## Density of states near the Fermi level, mean nearest-neighbour distance and work function of films that contain platinum, a worked exercise

For this exercise we take 12 films that contain platinum and tabulate their density of states near the Fermi level, mean nearest-neighbour distance and work function. Every value was calculated with PBEsol, using the unnamed plane-wave code.

| crystal | crystal structure | film | DOS within 0.2 eV of the Fermi level (states/eV per atom) | mean nearest-neighbour distance (Å) | work function (eV) |
|---|---|---|---|---|---|
| Al13Co6Ni3Pt2Ir6(110) | – | 8 Å, Pt at the surface | 0.653 | 2.44 | 4.9 |
| Fe3Ni2Pt(100) | Pmma | 3.6 Å | 1.014 | 2.40 | 4.8 |
| PtAs(10-10) | NiAs type | 13.4 Å | 0.479 | 2.57 | 4.8 |
| Al6NiCuPt2(11-20) | P3m1 | 8.3 Å | 0.351 | 2.46 | 4.8 |
| ThPt2B2C(100) | I4/mmm | 5.7 Å | 0.591 | 1.91 | 4.4 |
| PtSi(110) | Pnma | 6.1 Å | 0.366 | 2.35 | 4.9 |
| Pt3O4(111) | Pm-3n | 6.4 Å | 0.828 | 1.93 | 5.5 |
| Pt3Rh(111) | Cu3Au type | 6.7 Å | 2.238 | 2.72 | 5.7 |
| Ni2PtRu3(100) | Pmma | 5.6 Å | 1.598 | 2.51 | 5.0 |
| BaPtSi3(100) | I4mm | 11.0 Å | 0.418 | 2.60 | 3.6 |
| Pd2Pt7(0001) | P-31m | 6.8 Å | 2.408 | 2.75 | 5.9 |
| Pt4B(0001) | R-3m | 10.5 Å | 0.717 | 2.27 | 5.5 |

As a general tendency, where the work function is larger, the density of states near the Fermi level is higher too. This does not hold for every pair. Although the work function of PtSi(110) (4.9 eV) is larger than that of ThPt2B2C(100) (4.4 eV), the density of states near the Fermi level of PtSi(110) is lower: 0.366 states/eV per atom against 0.591 states/eV per atom. The density of states near the Fermi level is highest for Pd2Pt7(0001) (2.408 states/eV per atom) and lowest for Al6NiCuPt2(11-20) (0.351 states/eV per atom).